Below are the substitution energy, change in volume per atom and distance to the site's neighbours of 13 zinc-doped crystals. None of these numbers comes from experiment. They were all calculated in VASP 6.6.1 at the PBEsol level.

| crystal | crystal structure | defect | substitution energy (eV) | change in volume (%) | mean distance to neighbours (Å) |
|---|---|---|---|---|---|
| Ta3Al5 | P4/mmm | Zn-doped, cell of 32 atoms | 0.044 | -0.3 | 2.83 |
| Al3InSb3As | R3m | Zn-doped, cell of 32 atoms | 0.066 | -1.8 | 2.59 |
| NbPt4MoSi6 | Pm | Zn-doped, cell of 24 atoms | 1.746 | -0.1 | 2.54 |
| AlGaO3 | R3c | Zn-doped, cell of 40 atoms | 3.056 | 0.4 | 2.07 |
| ZrAl3 | I4/mmm | Zn-doped, cell of 32 atoms | 0.205 | -0.1 | 2.88 |
| Al2CdS4 | I-4 | Zn-doped, cell of 35 atoms | 2.598 | 0.1 | 2.31 |
| AlBN2 | P3m1 | Zn-doped, cell of 36 atoms | 4.160 | 0.2 | 1.91 |
| AlGa2P3 | P3m1 | Zn-doped, cell of 24 atoms | 1.000 | -0.3 | 2.34 |
| LiBiCl6 | R-3 | Zn-doped, cell of 32 atoms | 0.458 | -0.5 | 2.45 |
| LiMg7 | P-6m2 | Zn-doped, cell of 32 atoms | 0.025 | -1.6 | 3.10 |
| AlB2 | P6/mmm | Zn-doped, cell of 54 atoms | 0.903 | 0.1 | 2.40 |
| BP | zinc blende | Zn-doped, cell of 54 atoms | 2.946 | 2.1 | 2.17 |
| GaInAs2 | R3m | Zn-doped, cell of 28 atoms | 0.312 | -2.5 | 2.42 |

For Zn-doped BP the change in volume per atom is 2.1 %. No crystal in the table goes above that. For Zn-doped GaInAs2 it is -2.5 %, and none goes below. A rough rule holds in this set. A higher substitution energy tends to come with a larger change in volume per atom. Treat it as a tendency only. The trend does not hold for every pair. Compare Zn-doped GaInAs2 with Zn-doped Ta3Al5. The substitution energy of Zn-doped GaInAs2 is 0.312 eV, that of Zn-doped Ta3Al5 is 0.044 eV. But the change in volume per atom of Zn-doped GaInAs2 is smaller, at -2.5 % against -0.3 %. In this table, 3 crystals contain boron. Their mean change in volume per atom is 0.8 %. The remaining crystals average -0.7 %.